# Refractive indices at 589 nm with excitons for a set of crystals of two elements

Here we look at 6 crystals of two elements. Their refractive indices at 589 nm with excitons were calculated in VASP with G0W0+BSE, and the table below shows the results. The structures entering these calculations come from an earlier relaxation with PBEsol. The column with the mean atomic mass is derived from the formula and does not come from the calculations.

| crystal | structure | refractive index at 589 nm, with excitons | mean atomic mass (u) |
|---|---|---|---|
| Y2S3 | P-3m1 | 2.755 | 54.80 |
| ZnS | wurtzite | 2.537 | 48.72 |
| ZnO | rock salt | 2.233 | 40.69 |
| MgS | wurtzite | 2.097 | 28.18 |
| Y2O3 | P-3m1 | 2.052 | 45.16 |
| MgO | rock salt | 1.737 | 20.15 |

If you plot the refractive index at 589 nm with excitons against the mean atomic mass, most points follow a rising trend, so a higher mean atomic mass usually means a higher refractive index at 589 nm with excitons. You can see an exception in Y2O3 and ZnO: Y2O3 has the higher mean atomic mass of the two, 45.16 u compared with 40.69 u, and still its refractive index at 589 nm with excitons (2.052) is lower than that of ZnO (2.233). A mean refractive index at 589 nm with excitons of 2.463 is found for the 3 crystals that contain sulfur, against 2.007 for all the others. The refractive index at 589 nm with excitons ranges from 1.737 for MgO up to 2.755 for Y2S3.